Here we compare 9 palladium interstitials. For each, the table gives the defect formation energy and maximum shift of a host atom. These were calculated with PET-OMat-S, using UPET 0.3.1.

| crystal | crystal structure | defect | defect formation energy (eV) | max. shift of a host atom (Å) |
|---|---|---|---|---|
| EuAl9CoPd | P-6m2 | Pd interstitial, cell of 25 atoms | -0.57 | 0.6 |
| LaPd3 | Cu3Au type | Pd interstitial, cell of 33 atoms | 0.11 | 0.5 |
| NiPdSi2 | P2_1/m | Pd interstitial, cell of 33 atoms | 0.12 | 2.4 |
| TiPd5Si | P4/mmm | Pd interstitial, cell of 29 atoms | 1.48 | 0.2 |
| PdPtSi2 | P2_1/m | Pd interstitial, −3% biaxial strain in the (010) plane, cell of 33 atoms | 1.98 | 0.5 |
| PdSi | Pnma | Pd interstitial, cell of 33 atoms | 2.02 | 0.3 |
| PdAs2 | Pa-3 | Pd interstitial, cell of 25 atoms | 2.54 | 1.1 |
| Pd | fcc | Pd interstitial, cell of 28 atoms | 5.29 | 0.4 |
| Au2Pd | I4/mmm | Pd interstitial, cell of 28 atoms | 5.46 | 1.1 |

The largest maximum shift of a host atom in the table is that of the Pd interstitial in NiPdSi2. The smallest is that of the Pd interstitial in TiPd5Si. The maximum shift of a host atom does not follow the defect formation energy in any clear way. Neither rises nor falls with the other. Two conventions apply. The defects are neutral. Their energies refer to exchange of atoms with the pure elements.